Effective electron mass and volume per atom of crystals that contain zinc

Here we look at 13 crystals that contain zinc. The table shows their effective electron mass and volume per atom. We calculated these values with PBE+D3(BJ), using VASP.

| crystal | structure | electron mass (mₑ) | volume per atom (Å³) |
|---|---|---|---|
| ZnO | rock salt | 0.176 | 9.95 |
| ZnAl2SiO6 | P-3m1 | 0.432 | 10.30 |
| MgZnO2 | P-4m2 | 0.265 | 11.97 |
| ZnSnO2 | I4mm | 0.242 | 16.25 |
| ZnSnO2 | Imma | 0.239 | 16.81 |
| Zn4S3O | Cm | 0.167 | 17.45 |
| ZnCdP2S6 | C2 | 0.288 | 20.42 |
| ZnCdCl4 | P2/m | 0.371 | 23.21 |
| Mg2Zn2Br3Cl5 | P1 | 0.420 | 23.34 |
| Zn3Bi2S2Cl8 | C2/m | 0.758 | 23.77 |
| Zn2TeSe | P3m1 | 0.093 | 25.45 |
| MgZnI4 | P2/m | 0.554 | 32.43 |
| ZnPbTe2 | P-6m2 | 0.097 | 36.29 |

Which crystal has the largest volume per atom? The answer is ZnPbTe2, with 36.29 Å³. The smallest volume per atom is found for ZnO, with 9.95 Å³. Does the effective electron mass depend on the volume per atom here? The table gives no clear sign of it. A similar volume per atom does not mean a similar effective electron mass. Mg2Zn2Br3Cl5 has 23.34 Å³ and Zn3Bi2S2Cl8 has 23.77 Å³. Yet their effective electron mass values are 0.420 mₑ and 0.758 mₑ. Let us compare averages. The 6 crystals that contain oxygen have a mean volume per atom of 13.79 Å³. The rest have a mean volume per atom of 26.42 Å³.